Results for crystals that contain tungsten: volume per atom, density of states near the Fermi level and density

Using VASP at the r2SCAN level, I obtained the volume per atom, density of states near the Fermi level and density of 8 crystals that contain tungsten, as listed below. I obtained the mean atomic mass from the formula of each crystal, not from the calculations.

| crystal | structure | volume per atom (Å³) | DOS within 0.2 eV of the Fermi level (states/eV per atom) | mean atomic mass (u) | density (g/cm³) |
|---|---|---|---|---|---|
| Ta3W2C5 | I4/mmm | 10.86 | 0.32 | 97.06 | 14.841 |
| ZrWSi2Ge2 | Amm2 | 15.64 | 0.33 | 79.42 | 8.430 |
| VW3N5 | Cm | 10.43 | 0.45 | 74.72 | 11.895 |
| TaWMoC2 | R3m | 12.05 | 0.50 | 96.95 | 13.363 |
| W2MoN3 | Amm2 | 10.21 | 0.50 | 84.28 | 13.702 |
| NbW | P4/nmm | 16.85 | 0.64 | 138.37 | 13.636 |
| ZrNbW | Imma | 19.30 | 1.05 | 122.66 | 10.555 |
| Ti2TaAlW4 | P4/mmm | 16.08 | 1.10 | 129.88 | 13.413 |

In most cases, the crystal with the higher mean atomic mass also has the larger volume per atom. Not every pair follows this. For Ta3W2C5 the mean atomic mass is 97.06 u and for ZrWSi2Ge2 it is 79.42 u, so Ta3W2C5 has the higher mean atomic mass, yet the volume per atom of Ta3W2C5, 10.86 Å³, is smaller than that of ZrWSi2Ge2, 15.64 Å³. The volume per atom ranges from 10.21 Å³ for W2MoN3 up to 19.30 Å³ for ZrNbW.